## Computed volume per atom, density and density of states near the Fermi level for crystals that contain aluminium

The table lists the calculated volume per atom, density and density of states near the Fermi level of 10 crystals that contain aluminium, obtained at the r2SCAN level with the unnamed code. The mean atomic mass in the table was not a result of the calculations. It followed directly from the chemical formula.

```
crystal      structure  volume per atom (Å³)  mean atomic mass (u)  density (g/cm³)  DOS within 0.2 eV of the Fermi level (states/eV per atom)
AlPt2         P6_3/mmc                  14.7                139.05             15.7                                                      0.293
AlCu3Pt4        I4/mmm                  13.6                124.74             15.2                                                      0.367
Al2Cu3Pt3         R-3m                  13.5                103.73             12.8                                                      0.281
Al4CoNiPt2        Amm2                  13.1                 76.96              9.8                                                      0.410
Al5Ni2PtRu2     P4/mmm                  12.9                 64.95              8.3                                                      0.392
Al2NiRh        Heusler                  12.6                 53.89              7.1                                                      0.587
Al4CuPt           R-3m                  16.5                 61.09              6.2                                                      0.331
Y6Al2N           Fm-3m                  24.6                 66.82              4.5                                                      0.788
NaAlGe          P4/nmm                  21.1                 40.87              3.2                                                      0.083
NaAlGa          P4/nmm                  21.4                 39.90              3.1                                                      0.381
```

No crystal in the table exceeded the density of states near the Fermi level of Y6Al2N, which came to 0.788 states/eV per atom, and none fell below the 0.083 states/eV per atom of NaAlGe. No clear link between the volume per atom and the density of states near the Fermi level emerged from these values.